### Calculated substitution energy and change in volume per atom for point defects in crystals that contain lanthanum

The table lists the substitution energy and change in volume per atom of 16 point defects in crystals that contain lanthanum, calculated with PET-OMAD-S in UPET 0.3.1.

```
crystal     crystal structure                      defect  substitution energy (eV)  change in volume (%)
LaYAl2O6                 Imm2  Sc-doped, cell of 40 atoms                     -1.63                -1.803
BaLaCuBO5                P4bm  In-doped, cell of 36 atoms                     -1.24                 2.740
LaMg2             cubic Laves  Cd-doped, cell of 24 atoms                     -0.57                -0.879
La5Sb3               P6_3/mcm  As-doped, cell of 32 atoms                     -0.28                -0.951
LaZn                CsCl type  Cu-doped, cell of 32 atoms                      0.28                -0.468
La3Si2                 P4/mbm  Sr-doped, cell of 30 atoms                      0.30                 0.451
LaSi2                I4_1/amd  In-doped, cell of 30 atoms                      0.32                 1.773
La2Al6AgAu               P4mm  Cd-doped, cell of 30 atoms                      0.35                 0.980
LaIrGe3                  I4mm  Sb-doped, cell of 25 atoms                      0.36                 1.883
La4Pb3                  I-43d  Ag-doped, cell of 28 atoms                      0.65                -1.020
La2SnS5                  Pbam  Bi-doped, cell of 32 atoms                      0.71                 0.406
LaMo6S8                   R-3  Br-doped, cell of 30 atoms                      0.93                 2.035
La3Pd4                    R-3  Ba-doped, cell of 28 atoms                      1.18                 1.061
LaB6                    Pm-3m  Zr-doped, cell of 28 atoms                      1.28                -2.389
LaCuO3                   R-3c  Ag-doped, cell of 40 atoms                      1.33                 2.151
LaPtSb           half-Heusler  Cd-doped, cell of 24 atoms                      1.51                 0.258
```

The table shows no clear relation between substitution energy and change in volume per atom. The defects carry no charge, and the atoms added or removed are exchanged with the pure elements.